Here we have 9 films with (11-20) faces that contain iridium. For each one, the surface energy, density of states near the Fermi level and work function were calculated with PBE in GPAW.

```
crystal,crystal structure,film,surface energy (J/m²),DOS within 0.2 eV of the Fermi level (states/eV per atom),work function (eV)
IrTe2(11-20),CdI2 type,9.8 Å,0.809,0.5,4.84
Rh2Ir(11-20),CdI2 type,6.8 Å,2.529,1.7,4.60
Ir(11-20),hcp,4.1 Å,2.766,1.7,5.03
IrRuSi4(11-20),R-3m,8.0 Å,1.226,0.6,4.78
Al4CuIr(11-20),R-3m,4.1 Å,1.377,0.7,4.46
Al3Ir(11-20),P6_3/mmc,10.7 Å,1.211,0.2,4.51
IrRu(11-20),R-3m,5.4 Å,2.913,1.3,4.81
CoIr(11-20),R-3m,5.3 Å,2.631,1.5,4.84
CoIrSi4(11-20),R-3m,7.8 Å,1.452,0.5,4.87
```

Put the surface energy next to the density of states near the Fermi level. Where the surface energy is higher, the density of states near the Fermi level is mostly higher as well. Not every pair follows this. For IrRu(11-20), the surface energy is 2.913 J/m², above the 2.529 J/m² of Rh2Ir(11-20). But the density of states near the Fermi level of IrRu(11-20) is 1.3 states/eV per atom, which is lower than the 1.7 states/eV per atom of Rh2Ir(11-20).